Listed here are 10 crystals of four elements with their density and mean nearest-neighbour distance, as calculated with MS-B86bl in VASP. Of the quantities listed, only the mean atomic mass is not a calculated value, because it is given by the formula.

| crystal | density (g/cm³) | mean atomic mass (u) | mean nearest-neighbour distance (Å) |
|---|---|---|---|
| CoNi2PdSi4 (Pm) | 6.6 | 49.38 | 2.290 |
| Co2Ni2RuSi10 (R3m) | 5.2 | 41.14 | 2.304 |
| Ga2Cu2Se3S (C2) | 5.2 | 66.94 | 2.350 |
| AlIn3P3N (P3m1) | 4.5 | 59.80 | 2.361 |
| CdHgSeS (P3m1) | 6.3 | 106.01 | 2.603 |
| TiAlCuIr (F-43m) | 9.8 | 82.65 | 2.627 |
| Ga2InSb2As (I-4m2) | 5.4 | 95.45 | 2.631 |
| Ga2InBi2As (I-4m2) | 6.6 | 124.52 | 2.681 |
| In8CoCuPd2 (I4/mmm) | 8.3 | 104.49 | 2.689 |
| SnPbTeSe (Pm) | 6.8 | 133.12 | 2.927 |

Where one crystal has a higher mean atomic mass than another, its mean nearest-neighbour distance is usually larger too. The mean nearest-neighbour distance of CdHgSeS is smaller than that of Ga2InSb2As (2.603 Å against 2.631 Å), even though CdHgSeS has the higher mean atomic mass (106.01 u against 95.45 u). The largest mean nearest-neighbour distance in the table belongs to SnPbTeSe (2.927 Å), the smallest to CoNi2PdSi4 (2.290 Å).